**Crystals of three elements compared by mean nearest-neighbour distance, formation energy and density**

For 12 crystals of three elements the table gives mean nearest-neighbour distance, formation energy and density, each value calculated at the SCAN level with VASP.

```
crystal       structure  mean nearest-neighbour distance (Å)  formation energy (eV/atom)  density (g/cm³)
MgTiO3             P4mm                                1.875                       -3.06            3.257
Al3BiO6              R3                                1.918                       -2.72            6.457
GeSnO4             Cmmm                                1.923                       -1.83            6.610
HfSiC2             P3m1                                1.943                       -0.19            7.391
TaSiC2             P3m1                                1.955                        0.05            7.931
SrAgO2           P4/mmm                                2.243                       -1.74            6.399
LaYF6              P2/m                                2.289                       -4.43            4.430
NiPdGe           P4/nmm                                2.379                       -0.51            9.872
ZrWSi              P3m1                                2.541                        0.08            9.359
Nb3Al2Mo3           R32                                2.602                       -0.24            7.927
ThNiSn     half-Heusler                                2.827                       -0.78            9.769
Mg2CdAu         Heusler                                2.862                       -0.49            8.235
```

If you run down the column, NiPdGe has the highest density at 9.872 g/cm³, and MgTiO3 has the lowest at 3.257 g/cm³. Looking across the table, a larger mean nearest-neighbour distance tends to come with a higher density.

The tendency does not hold for every pair. LaYF6 has the larger mean nearest-neighbour distance (2.289 Å against 1.923 Å for GeSnO4), yet its density of 4.430 g/cm³ is lower than that of GeSnO4, at 6.610 g/cm³. If you split the table, the 4 crystals that contain oxygen come to a mean density of 5.681 g/cm³, and the rest to 8.114 g/cm³.